## Results for films that contain fluorine: maximum atomic spin moment and band gap

We calculated the maximum atomic spin moment and band gap of 9 films that contain fluorine with r2SCAN, using the unnamed plane-wave code, and collect the values below.

```
crystal	crystal structure	film	max. spin moment of an atom (μB)	band gap (eV)
Sr2Fe2Se2OF2(100)	I4/mmm	6.0 Å	3.6	0.00
MgFeF4(100)	Cmmm	6.7 Å	3.3	0.99
LiCoF4(010)	P2_1/c	9.6 Å	3.1	0.89
MnNiF6(11-20)	R-3	7.4 Å	2.8	0.00
MoBiF6(10-10)	R-3	4.9 Å	1.9	1.98
Ba3Ni3Br4F14(11-20)	–	11 Å, Br at the surface	1.8	0.00
Cs2TlMoF6(110)	Fm-3m	6.8 Å	1.6	2.00
Ba3Ni3Cl4F14(11-20)	–	11 Å, Cl at the surface	1.2	0.00
LiCu2F5(001)	Cmcm	9.7 Å	0.8	0.80
```

Sorting the crystals by maximum atomic spin moment gives no recognizable pattern in the band gap. At the top of the maximum atomic spin moment range stands Sr2Fe2Se2OF2(100) with 3.6 μB. At the bottom stands LiCu2F5(001) with 0.8 μB.